### Calculated formation energy, net spin moment per atom and density of states near the Fermi level of crystals of space group P4/mmm that contain oxygen

The values in this table come from PBEsol calculations in GPAW and cover the formation energy, net spin moment per atom and density of states near the Fermi level of 10 crystals of space group P4/mmm that contain oxygen.

```
crystal	formation energy (eV/atom)	net moment per atom (μB)	DOS within 0.2 eV of the Fermi level (states/eV per atom)
LaRu2BiO6	-1.4074	0.096	0.803
SrFeO2	-1.9812	0.744	0.477
Sr2TiCoO6	-2.5058	0.157	0.417
MnFePb2O6	-1.2734	0.630	0.391
HfRuSn2O6	-1.6394	0.103	0.386
Ba2CeMoO6	-2.7355	0.134	0.321
Ba2NbVO6	-2.8758	0.158	0.286
Sr2TiVO6	-3.0189	0.057	0.252
Sr2VAsO6	-2.3619	0.091	0.249
La2VAlO6	-3.1475	0.178	0.219
```

- Ranking the crystals by formation energy and by density of states near the Fermi level gives broadly similar orders, with a higher formation energy usually meaning a higher density of states near the Fermi level.
- MnFePb2O6 departs from this tendency: its formation energy is higher than that of SrFeO2 (−1.2734 eV/atom against −1.9812 eV/atom), yet its density of states near the Fermi level is lower (0.391 states/eV per atom against 0.477 states/eV per atom).
- For the 4 crystals that contain vanadium, the mean density of states near the Fermi level comes to 0.252 states/eV per atom. The remaining crystals average 0.466 states/eV per atom.